**Table of minimum direct gaps for crystals of space group P3m1**

Calculated minimum direct gaps for 11 crystals of space group P3m1. Method revPBE+D3(BJ), program Quantum ESPRESSO 7.5. Structures relaxed beforehand with PBE+D3(BJ). Mean atomic mass is not a calculated result. It follows from the formula.

```
crystal,minimum direct gap (eV),mean atomic mass (u)
Ga3InSe3S,0.9,74
MgZnAsI,0.6,73
Ga4TeSe2S,0.7,75
ZnPbSeS,0.4,96
In4Se3S,0.5,91
GaIn3Se2S2,0.8,80
Ga4Se3S,1.0,68
MgPbSeS,0.5,86
CdPbSeS,0.3,108
ZnCdAsI,0.3,95
Al4Se3S,2.3,47
```

In most rows a larger minimum direct gap goes with a lower mean atomic mass. GaIn3Se2S2 vs MgZnAsI: the minimum direct gap of GaIn3Se2S2 is larger (0.8 eV vs 0.6 eV), its mean atomic mass higher (80 u vs 73 u). Contrary to the trend.